# Computed distance to the site's neighbours and change in volume per atom across point defects in crystals that contain arsenic

Below you'll find distance to the site's neighbours and change in volume per atom of 9 point defects in crystals that contain arsenic, as calculated with PET-MAD-S 1.6+D3(BJ) in UPET 0.3.1.

```
crystal      crystal structure                      defect  mean distance to neighbours (Å)  change in volume (%)
GaAs               zinc blende   P-doped, cell of 32 atoms                           2.3763                 -0.74
GaIn2As3                 I-4m2                      10% Sn                           2.6132                  0.44
Al3Sb2As                  P3m1                      25% Ge                           2.5242                 -3.20
In6As5N                   P31m  Al-doped, cell of 36 atoms                           1.8957                 -1.50
Ga2In2AsPN2                 Pm   O-doped, cell of 24 atoms                           1.9609                  0.93
Ga7As3P4                    R3  Zn-doped, cell of 28 atoms                           2.3670                 -0.24
Al4Sb3As                 P-43m  Si-doped, cell of 32 atoms                           2.5582                 -0.52
CdGeAs2                  I-42d                    12.5% Ga                           2.5206                 -0.57
In4As3P                  P-4m2  Ga-doped, cell of 32 atoms                           2.4428                 -1.39
```

Of all entries, O-doped Ga2In2AsPN2 shows the largest change in volume per atom, 0.93 %, and Al3Sb2As with 25% Ge the smallest, -3.20 %. Distance to the site's neighbours and change in volume per atom show no clear relation here. The distance to the site's neighbours of Al3Sb2As with 25% Ge (2.5242 Å) is close to that of CdGeAs2 with 12.5% Ga (2.5206 Å). Their change in volume per atom, however, is -3.20 % and -0.57 % respectively. The 4 crystals that contain gallium have a mean change in volume per atom of 0.10 %, the others one of -1.44 %.